Here are surface energy and mean nearest-neighbour distance for 8 films with (10-10) faces that contain sulfur. The calculations used Stillinger-Weber and were carried out in LAMMPS.

```
crystal,crystal structure,film,surface energy (J/m²),mean nearest-neighbour distance (Å)
HgS(10-10),wurtzite,14.4 Å,0.57,2.536
CdS(10-10),wurtzite,14.6 Å,0.80,2.526
ZnS(10-10),wurtzite,10.0 Å,1.03,2.340
Zn3Se2S(10-10),P6_3mc,10.3 Å,0.87,2.403
Zn2SeS(10-10),P6_3mc,10.3 Å,0.90,2.381
Zn2CdHg3Se3S3(10-10),P31m,6.2 Å,0.78,2.455
Zn3Cd3TeSe3S2(10-10),P31m,18.9 Å,0.86,2.466
Cd6TeSe2S3(10-10),P31m,6.5 Å,0.80,2.563
```

A higher surface energy tends to go with a smaller mean nearest-neighbour distance. Compare CdS(10-10) with Zn2CdHg3Se3S3(10-10). The surface energy of CdS(10-10), 0.80 J/m², is higher than the 0.78 J/m² of Zn2CdHg3Se3S3(10-10). The mean nearest-neighbour distance of CdS(10-10), 2.526 Å, is larger than the 2.455 Å of Zn2CdHg3Se3S3(10-10). This goes against the tendency.